Table of surface energy and mean nearest-neighbour distance for films that contain arsenic

For 17 films that contain arsenic, the surface energy and mean nearest-neighbour distance were computed with SevenNet-l3i5 using SevenNet, and the results are collected in the following table.

| crystal | crystal structure | film | surface energy (J/m²) | mean nearest-neighbour distance (Å) |
|---|---|---|---|---|
| CrFeAs2(010) | Pmc2_1 | 18.1 Å | 1.8 | 2.353 |
| Ru2AsP(010) | Pmc2_1 | 13.0 Å | 1.6 | 2.310 |
| Co2AsP(010) | Pmn2_1 | 10.4 Å | 1.4 | 2.245 |
| BAs(110) | zinc blende | 5.1 Å | 1.1 | 2.003 |
| RuAs(001) | Pnma | 6.3 Å | 1.1 | 2.491 |
| FeAsS(010) | P2_1/c | 5.6 Å | 1.0 | 2.251 |
| CaMnFeAs2(100) | I-4m2 | 3.8 Å | 1.0 | 2.437 |
| Al2Ga3As2P3(100) | Imm2 | 7.8 Å | 0.7 | 2.372 |
| AlGa2As3(010) | Imm2 | 6.0 Å | 0.6 | 2.466 |
| Ga3SbAs2(010) | Imm2 | 12.5 Å | 0.6 | 2.510 |
| Al4GaAs5(11-20) | R3m | 4.1 Å | 0.5 | 2.436 |
| MgCuAs(001) | P4/nmm | 6.3 Å | 0.5 | 2.685 |
| AlIn2SbAs2(100) | Imm2 | 6.5 Å | 0.4 | 2.621 |
| Ga2In3As5(100) | Imm2 | 4.2 Å | 0.4 | 2.524 |
| GaInAs2(11-20) | P3m1 | 4.2 Å | 0.4 | 2.473 |
| AlGaAg2As2I2(100) | C2 | 15.3 Å | 0.3 | 2.526 |
| BaSrHgAs2(11-20) | P3m1 | 6.9 Å | 0.3 | 2.910 |

An inverse relation between mean nearest-neighbour distance and surface energy is observed: a larger mean nearest-neighbour distance mostly goes with a lower surface energy. A counterexample is RuAs(001), whose mean nearest-neighbour distance (2.491 Å) is larger than that of Al4GaAs5(11-20) (2.436 Å) but whose surface energy (1.1 J/m²) is higher than the value for Al4GaAs5(11-20) (0.5 J/m²). For CrFeAs2(010) and BAs(110), the tendency is not followed either. CrFeAs2(010) is found to have the larger mean nearest-neighbour distance of the two (2.353 Å and 2.003 Å, respectively), whereas the surface energy calculated for CrFeAs2(010) (1.8 J/m²) is higher than that calculated for BAs(110) (1.1 J/m²). The mean nearest-neighbour distances range from 2.003 Å for BAs(110) to 2.910 Å for BaSrHgAs2(11-20). A comparison of RuAs(001) and AlGaAg2As2I2(100) shows that a similar mean nearest-neighbour distance (2.491 Å, 2.526 Å) does not imply a similar surface energy (1.1 J/m², 0.3 J/m²).